Here we collect surface energy, work function and band gap of 16 films with (110) faces that contain phosphorus, each value calculated with PBEsol using VASP 6.6.1.

```
crystal,crystal structure,film,surface energy (J/m²),work function (eV),band gap (eV)
TaP(110),I4_1md,8.2 Å,2.6,4.079,0.00
TaNbP2(110),Pmm2,10.5 Å,2.6,3.986,0.00
NbP(110),I4_1md,7.0 Å,2.5,3.992,0.00
BP(110),zinc blende,4.8 Å,2.2,5.950,0.00
WP(110),I4_1md,4.5 Å,2.1,4.928,0.00
LuNiP(110),half-Heusler,6.1 Å,1.7,3.721,0.00
WP2(110),C2/m,5.8 Å,1.6,4.934,0.00
VNiP(110),half-Heusler,7.6 Å,1.6,4.551,0.00
LaIrP(110),I4_1md,5.8 Å,1.2,3.293,0.00
BaLi4P2(110),I4_1/amd,4.9 Å,0.8,3.298,0.00
SrPd2BiP(110),I4mm,6.6 Å,0.7,3.626,0.00
InP(110),rock salt,7.7 Å,0.7,4.816,0.00
SnP(110),I4mm,8.1 Å,0.6,4.407,0.00
YPbPS(110),P4/mmm,8.6 Å,0.6,3.257,0.00
Li2GaPTe(110),P4/mmm,10.1 Å,0.3,4.588,0.00
AgAsPI(110),Pmm2,8.2 Å,0.1,5.179,0.00
```

Comparing the work function with the surface energy across the table reveals no clear pattern. A close match in work function (4.551 eV for VNiP(110), 4.588 eV for Li2GaPTe(110)) goes with a clear difference in surface energy (1.6 J/m² against 0.3 J/m²).